Calculations with PET-OMAD-S in UPET provided the lattice parameter a, minimum optical phonon frequency and elastic constant C12 for the 9 crystals with the half-Heusler structure in the following table.

| crystal | a (Å) | min. optical phonon at Γ (cm⁻¹) | C12 (GPa) |
|---|---|---|---|
| ZnAgSb | 6.343 | 89.2 | 76 |
| AlCuGe | 5.824 | 107.5 | 99 |
| YZnPb | 6.660 | 112.2 | 41 |
| HfPdPb | 6.366 | 124.9 | 86 |
| LuAuSn | 6.571 | 126.5 | 67 |
| LuPtSb | 6.460 | 133.0 | 68 |
| LuPdSb | 6.445 | 138.0 | 62 |
| LuNiSb | 6.203 | 155.9 | 58 |
| HfPtGe | 6.105 | 169.4 | 129 |

At 129 GPa, the elastic constant C12 of HfPtGe is the highest in the table, while YZnPb has the lowest, 41 GPa. There is a tendency for the elastic constant C12 to be lower where the lattice parameter a is larger. For LuPtSb and LuNiSb, the tendency is reversed. Although LuPtSb has the larger lattice parameter a (6.460 Å against 6.203 Å), its elastic constant C12 of 68 GPa is higher than that of LuNiSb, 58 GPa. Down one group of the periodic table, with all else unchanged, the elastic constant C12 increases at every step: LuNiSb 58 GPa, LuPdSb 62 GPa, LuPtSb 68 GPa. Split by whether they contain lutetium, the crystals give mean values of elastic constant C12 of 64 GPa for the 4 that do and 86 GPa for those that do not.